# Tantalum vacancies: defect formation energy, outward shift of the neighbours and maximum shift of a host atom

Using VASP and r2SCAN, the defect formation energy, outward shift of the neighbours and maximum shift of a host atom were calculated for 14 tantalum vacancies. The results are tabulated below.

| crystal | crystal structure | defect | defect formation energy (eV) | mean outward shift of neighbours (Å) | max. shift of a host atom (Å) |
|---|---|---|---|---|---|
| Ta5Si3 | I4/mcm | Ta vacancy (4-fold site), cell of 31 atoms | 1.722 | -0.2 | 0.197 |
| TaNbW2 | Pmmm | Ta vacancy, cell of 31 atoms | 3.723 | -0.1 | 0.110 |
| Ta2O5 | Cmmm | Ta vacancy, cell of 27 atoms | 14.549 | -0.1 | 1.286 |
| TaNbP2 | Cm | Ta vacancy (site 3 of 3), cell of 35 atoms | 4.509 | 0.0 | 0.077 |
| Ta3Al5 | P4/mmm | Ta vacancy (site 1 of 3), cell of 31 atoms | 2.248 | 0.0 | 0.073 |
| TaSnS2 | P6_3/mmc | Ta vacancy, cell of 31 atoms | 4.533 | 0.0 | 0.119 |
| TaAs2 | C2/m | Ta vacancy, cell of 35 atoms | 2.666 | 0.0 | 0.109 |
| Ta2Nb2AsP3 | Cm | Ta vacancy (next to 6 P), cell of 23 atoms | 4.318 | 0.0 | 0.065 |
| TaC | rock salt | Ta vacancy, cell of 31 atoms | 3.886 | 0.0 | 0.067 |
| Ta8C5 | R-3m | Ta vacancy (3-fold site), cell of 25 atoms | 3.005 | 0.0 | 0.091 |
| TaV2 | cubic Laves | Ta vacancy, cell of 23 atoms | 5.786 | 0.1 | 0.082 |
| HfTaC2 | R-3m | Ta vacancy, cell of 27 atoms | 6.038 | 0.1 | 0.115 |
| ZrHfTa2O8 | Pm | Ta vacancy (site 1 of 2), cell of 23 atoms | 2.285 | 0.2 | 0.251 |
| Na2TaZnO4 | P-6m2 | Ta vacancy, cell of 31 atoms | 3.489 | 0.7 | 1.399 |

The defect formation energy and the outward shift of the neighbours appear to be unrelated for the crystals considered here. Of the crystals in the table, 3 contain oxygen. Their mean defect formation energy is 6.774 eV, while that of the rest is 3.858 eV.